# Results for crystals of space group Cm that contain copper: density, density of states near the Fermi level and mean nearest-neighbour distance

For 8 crystals of space group Cm that contain copper, the table gives the density, density of states near the Fermi level and mean nearest-neighbour distance, all calculated in the unnamed code at the PBE level.

```
crystal      density (g/cm³)  DOS within 0.2 eV of the Fermi level (states/eV per atom)  mean nearest-neighbour distance (Å)
Al5NiCu4               5.365                                                      0.241                                2.451
Al2NiCu                5.690                                                      0.240                                2.506
Al5Cu3Rh2              6.082                                                      0.345                                2.496
AlNiCu                 6.684                                                      0.506                                2.483
ZrCu                   7.302                                                      1.037                                2.652
Al3Cu4AgPt2            9.187                                                      0.393                                2.506
NiCu2Ru                9.693                                                      1.186                                2.530
NiCuAgPd               9.873                                                      0.929                                2.639
```

On the whole, a higher density goes along with a larger mean nearest-neighbour distance in this table. Not every pair fits. The density of AlNiCu is higher than that of Al2NiCu (6.684 g/cm³ against 5.690 g/cm³), and still the mean nearest-neighbour distance of AlNiCu is smaller (2.483 Å against 2.506 Å). A further case is NiCu2Ru compared with ZrCu. With 9.693 g/cm³ against 7.302 g/cm³, the density of NiCu2Ru is higher, yet its mean nearest-neighbour distance is smaller: 2.530 Å for NiCu2Ru and 2.652 Å for ZrCu. The mean nearest-neighbour distance ranges from 2.451 Å for Al5NiCu4 up to 2.652 Å for ZrCu.

As usual with PBE, the volumes are likely slightly larger than measured and the densities slightly lower.